## Table of longitudinal speed of sound and lattice parameter a for crystals of space group Pmn2_1

Using UPET 0.3.1 with PET-MAD-S 1.6+D3(BJ), we calculated the longitudinal speed of sound and lattice parameter a of 9 crystals of space group Pmn2_1. The table summarises these values.

| crystal | longitudinal speed of sound (km/s) | a (Å) |
|---|---|---|
| RuAsP | 6.5 | 2.921 |
| IrPS | 6.1 | 3.604 |
| ZrTiPt2Si2 | 5.3 | 3.848 |
| NbIrS | 5.0 | 3.990 |
| Ga3In3Sb2As2P2 | 4.3 | 4.176 |
| LiAgH2 | 3.6 | 3.101 |
| In2SeS | 3.3 | 4.043 |
| Cd2TeSe | 3.3 | 4.454 |
| In2TeS | 3.1 | 4.199 |

The highest longitudinal speed of sound in the table belongs to RuAsP (6.5 km/s). The lowest longitudinal speed of sound belongs to In2TeS (3.1 km/s). There is a general tendency for the lattice parameter a to be smaller in crystals whose longitudinal speed of sound is higher. Not every pair follows this. Although ZrTiPt2Si2 has a higher longitudinal speed of sound than LiAgH2 (5.3 km/s against 3.6 km/s), its lattice parameter a is larger (3.848 Å against 3.101 Å). Averaged over the 3 crystals that contain phosphorus, the longitudinal speed of sound is 5.6 km/s, compared with 3.9 km/s for the remaining crystals.